### Density of states near the Fermi level and maximum atomic spin moment across a set of point defects in crystals that contain copper

Using PBE calculations run in VASP, the density of states near the Fermi level and maximum atomic spin moment were determined for 8 point defects in crystals that contain copper. The results are shown below.

```
crystal	crystal structure	defect	DOS within 0.4 eV of the Fermi level (states/eV per atom)	max. spin moment of an atom (μB)
MnCuAs	Pnma	As-on-Cu antisite, cell of 24 atoms	0.642	3.40
Zn2Cu5	R-3m	25% Mn	0.380	2.84
AlNiCuRu	F-43m	Fe-doped, cell of 32 atoms	0.949	2.77
Al4CuRu	P4/nmm	Mn-doped, cell of 24 atoms	0.500	2.46
CoNiCu	P3m1	Ni vacancy, cell of 26 atoms	1.118	1.71
Al5CuW2	Cmmm	12.5% Cr, +1.6% biaxial strain in the (110) plane	0.232	1.00
Al3In2CuO8	Cm	Hg-doped, cell of 28 atoms	0.130	0.37
MgTiCu2	P4/mmm	25% Ta	0.706	0.37
```

Here the maximum atomic spin moment varies without any evident dependence on the density of states near the Fermi level. Of the crystals listed, the Ni vacancy in CoNiCu has the highest density of states near the Fermi level (1.118 states/eV per atom), while the lowest density of states near the Fermi level belongs to Hg-doped Al3In2CuO8 (0.130 states/eV per atom).